## The heat capacity at 300 K, maximum zone-centre phonon frequency without LO shift and minimum optical phonon frequency of crystals of two elements

Here we report calculated heat capacity at 300 K, maximum zone-centre phonon frequency without LO shift and minimum optical phonon frequency for 16 crystals of two elements. All values come from PET-OMAD-S calculations run in UPET 0.3.1.

| crystal | structure | isobaric heat capacity at 300 K (J/(K·mol of atoms)) | max. phonon at Γ, no LO shift (cm⁻¹) | min. optical phonon at Γ (cm⁻¹) |
|---|---|---|---|---|
| GeO2 | I4_1/amd | 17.7 | 790 | 191.3 |
| RuSi | P2_13 | 21.9 | 434 | 138.1 |
| CaPd2 | cubic Laves | 24.4 | 258 | 53.8 |
| TiAl3 | Cmmm | 22.4 | 385 | 137.2 |
| CuS2 | Pa-3 | 23.1 | 511 | 101.6 |
| TiSi2 | Fddd | 21.9 | 426 | 162.4 |
| TiMo | Cmmm | 23.5 | 235 | 175.2 |
| SiS2 | Cc | 20.8 | 560 | 56.4 |
| PdSb2 | Pa-3 | 24.4 | 193 | 65.9 |
| Al3Co | P4/mmm | 22.8 | 311 | 106.8 |
| Ga3Ni2 | P-3m1 | 24.1 | 269 | 119.5 |
| Al3Pd5 | Cmmm | 23.8 | 356 | 57.6 |
| SrRh2 | cubic Laves | 24.7 | 234 | 71.0 |
| Ga2Se3 | R-3c | 24.4 | 218 | 43.7 |
| TiMo3 | Cmmm | 23.4 | 258 | 110.4 |
| Ge2C | I4_1/amd | 20.1 | 596 | 112.4 |

Crystals with a higher maximum zone-centre phonon frequency without LO shift tend to have a lower heat capacity at 300 K, though not necessarily without exceptions. One departure concerns CuS2 and TiAl3. With 511 cm⁻¹, CuS2 has a higher maximum zone-centre phonon frequency without LO shift than TiAl3 with 385 cm⁻¹, but its heat capacity at 300 K is higher: 23.1 J/(K·mol of atoms) compared with 22.4 J/(K·mol of atoms). Another case runs against the tendency as well. Although the maximum zone-centre phonon frequency without LO shift of Ga3Ni2 (269 cm⁻¹) is higher than that of TiMo (235 cm⁻¹), the heat capacity at 300 K of Ga3Ni2 is higher than that of TiMo, with 24.1 J/(K·mol of atoms) against 23.5 J/(K·mol of atoms). At the top end of the heat capacity at 300 K values sits SrRh2 with 24.7 J/(K·mol of atoms). At the bottom end is GeO2 with 17.7 J/(K·mol of atoms). Of the crystals listed, 3 contain palladium. Their heat capacity at 300 K averages 24.2 J/(K·mol of atoms), against 22.4 J/(K·mol of atoms) for the remaining ones.